**Computed densities for crystals of space group P6_3/mmc**

For 8 crystals of space group P6_3/mmc we calculated the densities with PBEsol, using ABINIT. The results are collected in the table below. The mean atomic mass is listed for reference only. It is taken from the formula and was not calculated.

| crystal | density (g/cm³) | mean atomic mass (u) |
|---|---|---|
| MoTe2 | 7.8 | 117 |
| BaH2 | 4.7 | 46 |
| C | 3.6 | 12 |
| MoS2 | 5.0 | 53 |
| WS2 | 7.5 | 83 |
| MoSe2 | 6.9 | 85 |
| Ti2Sn | 6.7 | 71 |
| BaF2 | 5.9 | 58 |

Of the crystals listed, MoTe2 has the highest density (7.8 g/cm³) and C has the lowest density (3.6 g/cm³). Sorting by mean atomic mass and by density gives broadly similar orders, since crystals with a higher mean atomic mass tend to have a higher density.

A counterexample: MoSe2 (mean atomic mass 85 u, density 6.9 g/cm³) and WS2 (mean atomic mass 83 u, density 7.5 g/cm³). The mean atomic mass of MoSe2 is higher, yet its density is lower. MoSe2 is the less dense of the two even though its atoms are heavier. The reason is that they take up more room: the volume per atom is 20.3 Å³ for MoSe2 against 18.2 Å³ for WS2. Density is mean atomic mass divided by volume per atom, so the extra volume more than cancels the extra mass. Take MoS2 5.0 g/cm³, MoSe2 6.9 g/cm³, MoTe2 7.8 g/cm³. Here one element steps down its group each time, and the density goes up every time.